## Density of states near the Fermi level and maximum atomic spin moment for a set of films that contain cobalt

This entry collects 6 films that contain cobalt. For each one, the density of states near the Fermi level and maximum atomic spin moment were calculated with PBE, and the runs were done in SIESTA. The crystal structures were relaxed beforehand with LDA, a different method from the one used for the values here.

| crystal | crystal structure | film | DOS within 0.2 eV of the Fermi level (states/eV per atom) | max. spin moment of an atom (μB) |
|---|---|---|---|---|
| CoIr(11-20) | R-3m | 7.8 Å | 1.41 | 1.763 |
| Fe2CoNi(110) | P4/mmm | 3.4 Å | 1.25 | 2.818 |
| CoNi2CuPt2(001) | – | 12 Å, Co at the surface | 1.23 | 1.780 |
| FeCoNiPt(110) | P4mm | 3.7 Å | 0.98 | 3.074 |
| Co4Cu(001) | Immm | 6.1 Å | 0.94 | 1.816 |
| MnCo2Si(110) | Heusler | 5.8 Å | 0.81 | 3.254 |

Looking down the table, you will see that a lower density of states near the Fermi level mostly comes with a larger maximum atomic spin moment, although not in every case. The trend does not hold for Fe2CoNi(110) compared with CoNi2CuPt2(001). Although Fe2CoNi(110) has the larger maximum atomic spin moment, 2.818 μB against 1.780 μB, its density of states near the Fermi level of 1.25 states/eV per atom is higher than the 1.23 states/eV per atom of CoNi2CuPt2(001).